## Overview of elastic constant C11, longitudinal speed of sound and band gap for crystals that contain oxygen

I've put the elastic constant C11, longitudinal speed of sound and band gap of 6 crystals that contain oxygen into the table below. The figures come from PBE calculations run in the unnamed plane-wave code.

| crystal | structure | C11 (GPa) | longitudinal speed of sound (km/s) | band gap (eV) |
|---|---|---|---|---|
| HgSnCO | R3m | 164 | 4.3 | 0.000 |
| EuO | rock salt | 198 | 4.6 | 0.000 |
| MgGeSn2O6 | R3 | 224 | 5.6 | 1.945 |
| AlInO3 | cubic perovskite | 262 | 6.8 | 0.000 |
| HfSiO4 | I4_1/amd | 395 | 7.2 | 5.308 |
| La2YAl3O9 | P4/mmm | 335 | 7.8 | 3.225 |

On the whole, crystals with a higher elastic constant C11 also have a larger band gap, though not without exceptions. The trend breaks down for AlInO3 and MgGeSn2O6. Although AlInO3 has the higher elastic constant C11 of the two (262 GPa and 224 GPa), its band gap is smaller than that of MgGeSn2O6 (0.000 eV and 1.945 eV).